**Calculated maximum zone-centre phonon frequency without LO shift and transverse speed of sound of crystals that contain phosphorus**

The table below lists the maximum zone-centre phonon frequency without LO shift and transverse speed of sound of 11 crystals that contain phosphorus, all calculated with PBEsol in VASP.

| crystal | structure | max. phonon at Γ, no LO shift (cm⁻¹) | transverse speed of sound (km/s) |
|---|---|---|---|
| GaSb2P3 | Imm2 | 310.4 | 2.263 |
| Ba3PN | Pm-3m | 131.4 | 2.372 |
| BaPd2P2 | I4/mmm | 294.0 | 2.632 |
| LaP | NiAs type | 274.5 | 2.665 |
| Al3SbP2 | P3m1 | 429.4 | 3.431 |
| ZrPN3 | Amm2 | 1081.0 | 3.884 |
| B6Sb5P | P31m | 697.3 | 4.055 |
| NiP2 | Pa-3 | 475.3 | 4.499 |
| B7As2P3N2 | Imm2 | 881.4 | 6.226 |
| B3AsP2 | Cmc2_1 | 784.2 | 6.271 |
| B3P2N | Cmc2_1 | 937.8 | 7.652 |

The maximum zone-centre phonon frequency without LO shift and the transverse speed of sound broadly go together: where the maximum zone-centre phonon frequency without LO shift is higher, the transverse speed of sound is usually higher as well. Compare ZrPN3 with B3AsP2. Although ZrPN3 has the higher maximum zone-centre phonon frequency without LO shift (1081.0 cm⁻¹ versus 784.2 cm⁻¹), its transverse speed of sound of 3.884 km/s is lower than that of B3AsP2, which is 6.271 km/s. In this set, no crystal exceeds B3P2N in transverse speed of sound (7.652 km/s), and none falls below GaSb2P3 (2.263 km/s). Averaged over the 4 crystals that contain boron, the transverse speed of sound is 6.051 km/s, compared with 3.107 km/s for the remaining ones.